**Crystals of space group R3m and their elastic constant C12 and shear modulus**

The table lists the elastic constant C12 and shear modulus of 19 crystals of space group R3m. All values were calculated with PET-OMAD-S in UPET.

| crystal | C12 (GPa) | shear modulus (GPa) |
|---|---|---|
| Zn2Hg2Te3Se | 33 | 16.3 |
| Mg2Zn3Te3Se2 | 34 | 18.0 |
| W3Mo4 | 205 | 104.3 |
| Al2GaInBAs5 | 46 | 35.3 |
| AlCuAg | 86 | 43.7 |
| ZrTi4Nb3N8 | 148 | 142.1 |
| TaMoN | 205 | 101.1 |
| RbIO3 | 14 | 17.9 |
| HgCdTe2 | 32 | 10.5 |
| Ga2In2Sb3P | 31 | 21.0 |
| Zn3Be2TeS4 | 53 | 37.2 |
| BaSrAsI | 14 | 14.3 |
| Al2SbAs | 34 | 31.3 |
| Zn4CdS5 | 54 | 28.9 |
| Zn3Cd2Te3Se2 | 35 | 18.9 |
| GeSe | 27 | 26.4 |
| ZnSiSb2 | 49 | 18.9 |
| Zr3CN | 76 | 84.4 |
| ZnCdSe2 | 39 | 20.8 |

Among these crystals, 3 contain nitrogen. Their mean elastic constant C12 is 143 GPa. For the rest it is 49 GPa. In most cases, a higher shear modulus comes with a higher elastic constant C12. Al2SbAs and ZnSiSb2 break the pattern. The shear modulus is 31.3 GPa for Al2SbAs and 18.9 GPa for ZnSiSb2. The elastic constant C12 is 34 GPa for Al2SbAs and 49 GPa for ZnSiSb2, so that of Al2SbAs is lower.